### Calculated elastic constant C12 and basal-plane product of resistivity and mean free path of crystals of space group R3m

Using the unnamed code with PBEsol, we computed elastic constant C12 and basal-plane product of resistivity and mean free path for 8 crystals of space group R3m. The values follow.

```
crystal   C12 (GPa)  basal-plane product of resistivity and mean free path (×10⁻¹⁶ Ω m²)
NbWC         145.06                                                                  8.0
VWC2         201.18                                                                  8.7
TiNbN2       176.95                                                                  9.2
TiWN         148.01                                                                 10.5
HfMoC        114.37                                                                 12.6
TiNbMoC2     101.24                                                                 14.7
NbAlC        104.12                                                                 17.4
TiAlCN       131.18                                                                 76.3
```

Of all entries, TiAlCN has the largest basal-plane product of resistivity and mean free path, at 76.3 ×10⁻¹⁶ Ω m², and NbWC the smallest, at 8.0 ×10⁻¹⁶ Ω m². Where the elastic constant C12 is higher, the basal-plane product of resistivity and mean free path is usually smaller. Compared with NbWC, TiNbN2 has a higher elastic constant C12 (176.95 GPa, 145.06 GPa) and still a larger basal-plane product of resistivity and mean free path (9.2 ×10⁻¹⁶ Ω m², 8.0 ×10⁻¹⁶ Ω m²). Mean basal-plane product of resistivity and mean free path: 32.0 ×10⁻¹⁶ Ω m² for the 3 crystals that contain nitrogen, 12.3 ×10⁻¹⁶ Ω m² for the others.